Calculated band gap, effective electron mass and effective hole mass for crystals that contain silicon

I calculated the band gap, effective electron mass and effective hole mass of 8 crystals that contain silicon with optB88-vdW in CP2K, and the results are in the table below. The structures used here come from an earlier relaxation with r2SCAN, not with the method used for these values. The mean atomic mass is given by the formula alone, so it is not a calculated result.

```json
[
  {"crystal": "Si4GeSnN8", "structure": "Pm", "band gap (eV)": 3.0, "electron mass (mₑ)": 0.4, "hole mass (mₑ)": 1.3, "mean atomic mass (u)": 29.70},
  {"crystal": "ScGaSiGeO7", "structure": "P1", "band gap (eV)": 4.0, "electron mass (mₑ)": 0.5, "hole mass (mₑ)": 3.0, "mean atomic mass (u)": 29.76},
  {"crystal": "SnSiO4", "structure": "P-42_1m", "band gap (eV)": 2.3, "electron mass (mₑ)": 0.3, "hole mass (mₑ)": 1.6, "mean atomic mass (u)": 35.13},
  {"crystal": "ZrSiC2", "structure": "P6_3mc", "band gap (eV)": 0.9, "electron mass (mₑ)": 0.5, "hole mass (mₑ)": 0.7, "mean atomic mass (u)": 35.83},
  {"crystal": "Si7Ge3", "structure": "I-4m2", "band gap (eV)": 0.6, "electron mass (mₑ)": 0.3, "hole mass (mₑ)": 0.2, "mean atomic mass (u)": 41.45},
  {"crystal": "K3AuSi3Ge", "structure": "Pmn2_1", "band gap (eV)": 0.8, "electron mass (mₑ)": 0.7, "hole mass (mₑ)": 0.5, "mean atomic mass (u)": 58.89},
  {"crystal": "K6Au2Si5Ge3", "structure": "Pm", "band gap (eV)": 0.8, "electron mass (mₑ)": 0.7, "hole mass (mₑ)": 0.7, "mean atomic mass (u)": 61.68},
  {"crystal": "K6Au2Si3Ge5", "structure": "Pm", "band gap (eV)": 0.6, "electron mass (mₑ)": 0.8, "hole mass (mₑ)": 0.5, "mean atomic mass (u)": 67.25}
]
```

As a rule, a larger effective electron mass goes with a higher mean atomic mass in this table, with some exceptions. This does not hold for ScGaSiGeO7 and Si7Ge3. Although ScGaSiGeO7 has a larger effective electron mass, 0.5 mₑ against 0.3 mₑ, its mean atomic mass of 29.76 u is lower than the 41.45 u of Si7Ge3. Taking the 3 crystals that contain potassium on their own, their effective electron mass averages 0.7 mₑ, against 0.4 mₑ for the rest.